# Minimum direct gap and effective hole mass of crystals that contain oxygen from calculation

We report the minimum direct gap and effective hole mass of 20 crystals that contain oxygen. Each value was calculated with PBE, as implemented in SIESTA. Prior to these calculations, the structures were relaxed with r2SCAN.

```
crystal      structure  minimum direct gap (eV)  hole mass (mₑ)
CaCO3             R-3c                     5.11            2.48
YNbO4             Cmmm                     2.36            2.32
KCa4AsO3         P-6m2                     1.68            2.16
ZrTiO4            Pmmm                     1.88            2.16
RbCa4AsO3        P-6m2                     1.83            2.08
ZrHfTi2O8         C2/m                     2.12            1.92
WSnO4             Pnna                     1.24            1.86
YAl2BiO6         P-3m1                     2.48            1.41
ScAl2BiO6        P-3m1                     2.62            1.26
KScHf2O6        P4/mmm                     2.13            1.23
LuAlO3        P6_3/mmc                     3.93            1.15
La4LuSc3O12        P-1                     3.81            1.07
Ca2TiSiO6        Fm-3m                     2.47            1.04
SrCaHf2O6        I-42m                     4.22            0.99
SrZrAl2O6       P4/mmm                     2.31            0.77
ZrHf2TiO8          R3m                     2.07            0.73
YZrNO2            Pmma                     1.10            0.50
Hf3SnPb2O9       P-3m1                     2.19            0.48
ZrTiPb2O6        Fm-3m                     2.51            0.46
InAg7O4           R-3m                     0.79            0.34
```

Across these crystals, the effective hole mass does not follow the minimum direct gap in any clear way. YAl2BiO6 and ZrTiPb2O6 are close in minimum direct gap (2.48 eV versus 2.51 eV) but differ clearly in effective hole mass (1.41 mₑ versus 0.46 mₑ). The effective hole mass is largest for CaCO3 (2.48 mₑ) and smallest for InAg7O4 (0.34 mₑ).